## Band gaps of crystals of space group Pm

For 7 crystals of space group Pm, the band gaps were calculated with PBEsol+D3(BJ). The calculations were run in GPAW 26.7.0, and the results are collected in the table below. Each crystal structure had first been relaxed using PBEsol. The mean atomic mass is not a calculated result. It follows directly from the chemical formula.

```
crystal	mean atomic mass (u)	band gap (eV)
Al3InAs3P	56	1.0
GaInSbAs	95	0.0
In6AsP5	77	0.4
Ga3In3Sb3As2P	92	0.0
InAg7AuBi	128	0.0
Al2Ga2SbP3	51	0.5
Al2Ga2SbAs3	67	0.6
```

Where the band gap is larger, the mean atomic mass is mostly lower. Al3InAs3P and Al2Ga2SbP3 run against this tendency. Al3InAs3P has the larger band gap (1.0 eV against 0.5 eV), yet its mean atomic mass is higher (56 u against 51 u). The 3 crystals that contain aluminium have a mean band gap of 0.7 eV. For the others, the mean is 0.1 eV.